**Crystals that contain silicon: calculated longitudinal speed of sound, Young's modulus and volume per atom**

For 12 crystals that contain silicon, the longitudinal speed of sound, Young's modulus and volume per atom given in the table were obtained from SevenNet-l3i5 calculations performed with SevenNet 0.13.0.

| crystal | structure | longitudinal speed of sound (km/s) | Young's modulus (GPa) | volume per atom (Å³) |
|---|---|---|---|---|
| Hf2SiGeO8 | Pmmm | 7.15 | 299.91 | 10.8 |
| Sc2ZrSiO7 | Cm | 6.75 | 99.23 | 13.5 |
| VNi2Pd3Si2Ge | Pm | 5.33 | 120.66 | 13.6 |
| V4Co4Si3Ge | P-43m | 6.55 | 109.48 | 13.6 |
| W3Si5Ge | Cm | 5.87 | 250.86 | 14.0 |
| HfWSiC | R3m | 4.84 | 166.84 | 14.3 |
| TiTaNbSi6 | P2 | 6.53 | 186.74 | 14.6 |
| TaCoSi | half-Heusler | 4.69 | 90.51 | 15.1 |
| ZrTiSi3Ge | C2 | 6.15 | 158.75 | 15.8 |
| Mg14SiAs | Amm2 | 4.60 | 22.05 | 21.9 |
| HgSiSnO | R3m | 3.34 | 39.17 | 23.9 |
| Mg2HfSiAs4 | I-4 | 3.97 | 34.23 | 26.2 |

Among the crystals in the table, Mg2HfSiAs4 has the largest volume per atom (26.2 Å³), whereas Hf2SiGeO8 has the smallest (10.8 Å³). In general, a larger volume per atom goes along with a lower longitudinal speed of sound in this set. For TiTaNbSi6 and VNi2Pd3Si2Ge the tendency does not hold. With 14.6 Å³, the volume per atom of TiTaNbSi6 is larger than the 13.6 Å³ of VNi2Pd3Si2Ge, yet its longitudinal speed of sound, 6.53 km/s, is higher than 5.33 km/s. Another case of this kind is ZrTiSi3Ge, whose volume per atom of 15.8 Å³ exceeds the 14.3 Å³ of HfWSiC, yet whose longitudinal speed of sound of 6.15 km/s is higher than the corresponding 4.84 km/s. Averaged over the 5 crystals that contain germanium, the volume per atom is 13.6 Å³, compared with 18.5 Å³ for the others.